**Formation energy, effective hole mass and minimum direct gap across crystals of space group Cm**

Below you'll find 13 crystals of space group Cm with their formation energy, effective hole mass and minimum direct gap. These are calculated values. The method was r2SCAN+D3(BJ), run in GPAW. The mean atomic mass is not a result of the calculations. It follows from the formula.

| crystal | formation energy (eV/atom) | hole mass (mₑ) | minimum direct gap (eV) | mean atomic mass (u) |
|---|---|---|---|---|
| PtSn3Se2S6 | -0.542 | 0.602 | 0.96 | 75.1 |
| Mo4Te2SeS5 | -0.826 | 1.020 | 1.07 | 73.2 |
| WMoSe3S | -0.781 | 0.882 | 1.48 | 91.5 |
| Ga6Te2Se3S | -0.602 | 0.349 | 1.23 | 78.5 |
| Mo2TeS3 | -0.872 | 0.963 | 1.44 | 69.3 |
| InBi2SbTe6 | -0.253 | 0.354 | 0.75 | 142.0 |
| In4Se3S | -0.691 | 0.256 | 0.92 | 91.0 |
| AlIn7Te8 | -0.448 | 0.224 | 0.92 | 115.7 |
| In2TeSe | -0.548 | 0.200 | 0.69 | 109.1 |
| Ga5InSe6 | -0.676 | 0.299 | 1.29 | 78.1 |
| In6Se5S | -0.684 | 0.246 | 0.89 | 93.0 |
| Ga3In3Te2Se4 | -0.564 | 0.274 | 0.91 | 93.7 |
| WMoTeS3 | -0.819 | 0.965 | 1.38 | 83.9 |

Crystals with a higher formation energy mostly have a smaller minimum direct gap. It is a tendency, not a strict rule. Compare PtSn3Se2S6 with In6Se5S. PtSn3Se2S6 has the higher formation energy of the two, -0.542 eV/atom against -0.684 eV/atom. Its minimum direct gap is still larger, 0.96 eV against 0.89 eV. Split the table by whether the crystals contain molybdenum. The 4 that do average -0.825 eV/atom in formation energy, the others -0.556 eV/atom.